Calculations with GPAW 26.7.0 at the GLLB-SC level have now been completed for 13 crystals that contain strontium, and the table gives their band gaps. These results rest on structures relaxed earlier with r2SCAN. As for the mean atomic mass, it is given by the formula rather than computed.

```
crystal            structure  band gap (eV)  mean atomic mass (u)
Cs2SrV4O12            P4/mmm          4.356                  39.4
SrTiAl2O6                R32          3.495                  28.5
SrHfO3      cubic perovskite          6.869                  62.8
Sr2AlSbO6              Fm-3m          4.886                  42.0
SrO                rock salt          6.962                  51.8
SrTlI3                  Cmcm          5.700                 134.5
SrMgTe2                 R-3m          3.448                  91.8
Sr2SeS                P4/mmm          4.675                  71.6
SrO2                  I4/mmm          5.571                  39.9
BaSrZrTiO6             F-43m          4.753                  46.0
Sr2SeS                  R-3m          4.606                  71.6
Sr2CdSe2F2             P-4m2          3.592                  69.1
SrGaSnH                 P3m1          0.882                  69.3
```

Across these crystals, band gap does not follow mean atomic mass in any obvious way. Similar mean atomic masses do not mean similar band gaps, as Sr2CdSe2F2 and SrGaSnH show with 69.1 u and 69.3 u against 3.592 eV and 0.882 eV.